Calculations with PBEsol in the unnamed code gave the substitution energy and distance to the site's neighbours shown below for 12 germanium-doped crystals.

| crystal | crystal structure | defect | substitution energy (eV) | mean distance to neighbours (Å) |
|---|---|---|---|---|
| Nb2GaC | P6_3/mmc | Ge-doped, cell of 32 atoms | -0.031 | 2.9549 |
| InPt7 | Fm-3m | Ge-doped, cell of 32 atoms | 0.226 | 2.7649 |
| GaAgTe2 | I-42d | Ge-doped, cell of 32 atoms | 1.209 | 2.7325 |
| ZrTiSi2 | Pmn2_1 | Ge-doped, cell of 32 atoms | 0.323 | 2.6625 |
| In4SbAsP2 | Cm | Ge-doped, cell of 32 atoms | 0.694 | 2.6098 |
| Cu2ZnSnS4 | I-4 | Ge-doped, cell of 32 atoms | 2.069 | 2.5566 |
| Ga2In5As5P2 | R3m | Ge-doped, cell of 42 atoms | 1.367 | 2.5363 |
| AlAgTe2 | I-42d | Ge-doped, cell of 32 atoms | 1.957 | 2.4910 |
| AlCo | CsCl type | Ge-doped, cell of 32 atoms | 0.802 | 2.4209 |
| Sc4Al2GaInN8 | P2/m | Ge-doped, cell of 32 atoms | 3.073 | 2.1488 |
| LaYAl2O6 | R32 | Ge-doped, cell of 40 atoms | 6.501 | 1.8940 |
| Zn2PN3 | Cmc2_1 | Ge-doped, cell of 36 atoms | 3.002 | 1.8428 |

As a rule, the substitution energy is lower for the crystals whose distance to the site's neighbours is larger. Ge-doped Cu2ZnSnS4 departs from the tendency relative to Ge-doped AlCo: a larger distance to the site's neighbours (2.5566 Å against 2.4209 Å) with a higher substitution energy (2.069 eV against 0.802 eV). The comparison of Ge-doped GaAgTe2 with Ge-doped In4SbAsP2 gives another exception. The values of distance to the site's neighbours are 2.7325 Å for Ge-doped GaAgTe2 and 2.6098 Å for Ge-doped In4SbAsP2, and those of substitution energy are 1.209 eV and 0.694 eV. The distance to the site's neighbours of Ge-doped GaAgTe2 is thus larger, while its substitution energy is higher. The 4 crystals that contain aluminium have a mean substitution energy of 3.083 eV. The others average 1.107 eV. The defects are neutral. Their energies are for atoms exchanged with the pure elements.